# Shear modulus, Poisson's ratio and density of crystals of space group Pm-3m that contain tin

Below you'll find shear modulus, Poisson's ratio and density for 10 crystals of space group Pm-3m that contain tin. These are calculated values. I used MACE with MACE-MPA-0.

```
crystal      shear modulus (GPa)  Poisson's ratio  density (g/cm³)
Ti3VCo8Sn4                    44             0.38            8.589
Nb15Sn                        25             0.43            8.548
Sn                            16             0.34            6.750
Ti3SnC                        70             0.28            6.076
Li8Cd4Pd3Sn                   13             0.36            5.983
Ba3SnO                        24             0.25            5.476
Sr3SnO                        37             0.19            4.803
Mg3SnSe4                      28             0.29            4.591
Sc3SnB                        61             0.16            4.399
Ca3SnO                        44             0.21            3.666
```

If you sort by Poisson's ratio, the density mostly rises along with it. A higher Poisson's ratio tends to mean a higher density. Compare Mg3SnSe4 with Ba3SnO. Mg3SnSe4 has a higher Poisson's ratio (0.29 against 0.25). Its density, though, is lower: 4.591 g/cm³ against 5.476 g/cm³. The mean density is 4.648 g/cm³ for the 3 crystals that contain oxygen. For all others it is 6.419 g/cm³. The highest density in the table belongs to Ti3VCo8Sn4 (8.589 g/cm³). The lowest belongs to Ca3SnO (3.666 g/cm³). Look at Ca3SnO 3.666 g/cm³, Sr3SnO 4.803 g/cm³, Ba3SnO 5.476 g/cm³. One element goes down its group, and the density goes up every time.